**Table of surface energy and density of states near the Fermi level for films with (110) faces that contain platinum**

For 13 films with (110) faces that contain platinum, the table gives the surface energy and density of states near the Fermi level as calculated in VASP at the PBEsol level.

```
crystal         crystal structure    film  surface energy (J/m²)  DOS within 0.2 eV of the Fermi level (states/eV per atom)
Ni3Pt(110)                 P4/mmm   7.4 Å                  2.401                                                      1.766
Pt2SiGe(110)                 P4mm   4.9 Å                  0.808                                                      0.179
MnFeCoPt(110)                P4mm   6.0 Å                  2.285                                                      0.793
FeCoNiPt(110)                Pmm2   4.2 Å                  2.088                                                      1.037
FeCo2Pt3(110)              P4/mmm   5.6 Å                  2.580                                                      1.392
GaInPt(110)          half-Heusler  10.9 Å                  1.009                                                      0.457
NiPt(110)                  P4/mmm  13.3 Å                  2.437                                                      1.605
MnFe3NiPt(110)               P4mm   3.6 Å                  2.663                                                      1.155
Fe2PdPt(110)                 Pmmm   6.5 Å                  2.032                                                      0.869
Al5Ni4Pt(110)              P4/mmm   4.1 Å                  1.759                                                      0.723
SrPdPtAs2(110)             P4/nmm   8.9 Å                  0.843                                                      0.450
Al3NiPtRh(110)               P4mm   4.1 Å                  1.809                                                      0.683
LaPtGe(110)                I4_1md   6.0 Å                  1.147                                                      0.695
```

Compared pair by pair, the crystal whose density of states near the Fermi level is higher usually has the higher surface energy too. The tendency does not hold for Ni3Pt(110) and MnFe3NiPt(110). Although Ni3Pt(110) has a higher density of states near the Fermi level (1.766 states/eV per atom against 1.155 states/eV per atom), its surface energy of 2.401 J/m² is lower than the 2.663 J/m² of MnFe3NiPt(110). The surface energy is highest for MnFe3NiPt(110), at 2.663 J/m², and lowest for Pt2SiGe(110), at 0.808 J/m². For the 5 entries that contain iron, the mean surface energy comes to 2.330 J/m². The other entries average 1.527 J/m².